With PET-MAD-S 1.6 in UPET 0.3.1, the shear modulus, volume per atom and density were calculated for 9 crystals that contain aluminium. The table collects the results. The column for mean atomic mass comes straight from the formula of each crystal, not from the calculations.

```
crystal         structure  shear modulus (GPa)  volume per atom (Å³)  mean atomic mass (u)  density (g/cm³)
Li2AlCuN2          Pmn2_1                 76.2                  9.34                    22            3.925
YAl2InN4             P2/m                128.4                 10.84                    39            6.009
AlB4P5                R3m                107.1                 13.12                    23            2.848
AlIr2W             P4/mmm                149.4                 14.24                   149           17.349
AlCuAg2             I-4m2                 22.6                 15.08                    77            8.430
Hf4AlGa            P4/mcc                 56.1                 19.88                   135           11.287
AlGa6InAs8          I-42m                 38.1                 23.49                    72            5.123
Al2GaIn2Sb3As2         Pm                 27.2                 28.74                    87            5.017
AlGaTlSb3            P3m1                 21.8                 31.80                   111            5.800
```

A larger volume per atom usually comes with a lower shear modulus in this table, with some exceptions. Not every pair follows this. AlIr2W has a larger volume per atom than Li2AlCuN2, 14.24 Å³ against 9.34 Å³, yet its shear modulus is higher: 149.4 GPa against 76.2 GPa. In the comparison of AlGa6InAs8 with AlCuAg2, the tendency breaks down as well. The volume per atom is larger for AlGa6InAs8 (23.49 Å³) than for AlCuAg2 (15.08 Å³), but the shear modulus of AlGa6InAs8, 38.1 GPa, is higher than the 22.6 GPa found for AlCuAg2.